# Band gap and net spin moment per atom across crystals that contain manganese, as calculated

GPAW calculations at the WC level supplied the band gap and net spin moment per atom of the 11 crystals that contain manganese collected here. The atomic positions and cell shapes were taken from r2SCAN relaxations done beforehand. One column stands apart: the mean atomic mass follows from the composition, not from the calculations.

| crystal | structure | band gap (eV) | mean atomic mass (u) | net moment per atom (μB) |
|---|---|---|---|---|
| MnRhSb | half-Heusler | 0.00 | 93 | 1.12 |
| MnFeCo2Ni4 | Pmm2 | 0.00 | 58 | 1.40 |
| MnHO2 | P2_1/c | 0.81 | 22 | 0.00 |
| Mn5SiB2 | I4/mcm | 0.00 | 41 | 0.96 |
| Cs2MnTe2 | Ibam | 1.05 | 115 | 1.00 |
| Mn2AlB2 | Cmmm | 0.00 | 32 | 0.12 |
| MnCu3Se2S2 | Cmm2 | 0.00 | 58 | 0.25 |
| MnGeO3 | R-3 | 1.07 | 35 | 0.00 |
| MnCuO2 | P-1 | 0.68 | 38 | 0.00 |
| Cs2MnS2 | Ibam | 1.15 | 77 | 1.00 |
| Cs2MnSe2 | Ibam | 1.17 | 96 | 1.00 |

In most rows, net spin moment per atom and mean atomic mass move together: a larger net spin moment per atom usually comes with a higher mean atomic mass. MnFeCo2Ni4 and Cs2MnTe2 do not fit the pattern. The net spin moment per atom of MnFeCo2Ni4, 1.40 μB, is larger than that of Cs2MnTe2, 1.00 μB, but its mean atomic mass is lower: 58 u versus 115 u. The 3 crystals that contain oxygen have a mean net spin moment per atom of 0.00 μB, against 0.86 μB for the rest.